The following 14 crystals of space group P4/mmm are listed with their maximum zone-centre phonon frequency without LO shift, mean nearest-neighbour distance, density and minimum optical phonon frequency, as calculated in SevenNet 0.13.0 with SevenNet-0.

| crystal | max. phonon at Γ, no LO shift (cm⁻¹) | mean nearest-neighbour distance (Å) | density (g/cm³) | min. optical phonon at Γ (cm⁻¹) |
|---|---|---|---|---|
| Ti2AlCuO6 | 839.2 | 2.05 | 4.23 | −319.17 |
| LaScAl2O6 | 797.4 | 2.00 | 5.32 | −241.71 |
| Ca2VRhO6 | 795.8 | 2.08 | 4.64 | −142.00 |
| Sr3Zr2HfO9 | 783.0 | 2.25 | 5.82 | −68.41 |
| LaNbSn2O6 | 771.1 | 2.25 | 5.74 | −383.43 |
| Y2VCrO6 | 750.4 | 2.09 | 5.35 | −198.76 |
| Sr2LaNbO6 | 743.9 | 2.27 | 5.10 | −279.01 |
| FeRuBi2O6 | 634.8 | 2.14 | 8.93 | −270.45 |
| Ba2LiSbO4 | 568.7 | 2.23 | 4.96 | −74.80 |
| LuY2ClO4 | 556.5 | 2.35 | 5.63 | −66.18 |
| SnPbSO2 | 541.5 | 2.34 | 7.45 | −136.50 |
| SnPbBi2O6 | 505.1 | 2.35 | 8.43 | −200.11 |
| Ni2Ru3 | 248.9 | 2.60 | 10.94 | −39.76 |
| Co6NiPt | 236.9 | 2.49 | 10.93 | 97.28 |

Mean nearest-neighbour distance ranges from 2.00 Å for LaScAl2O6 to 2.60 Å for Ni2Ru3. Crystals with a higher maximum zone-centre phonon frequency without LO shift mostly have a smaller mean nearest-neighbour distance. Sr3Zr2HfO9 and FeRuBi2O6 depart from this. The maximum zone-centre phonon frequency without LO shift of Sr3Zr2HfO9 is higher (783.0 cm⁻¹ against 634.8 cm⁻¹), but its mean nearest-neighbour distance is larger (2.25 Å against 2.14 Å). Phonon frequencies are listed with imaginary values shown as negative numbers. Any negative value therefore indicates that the structure is unstable in this form.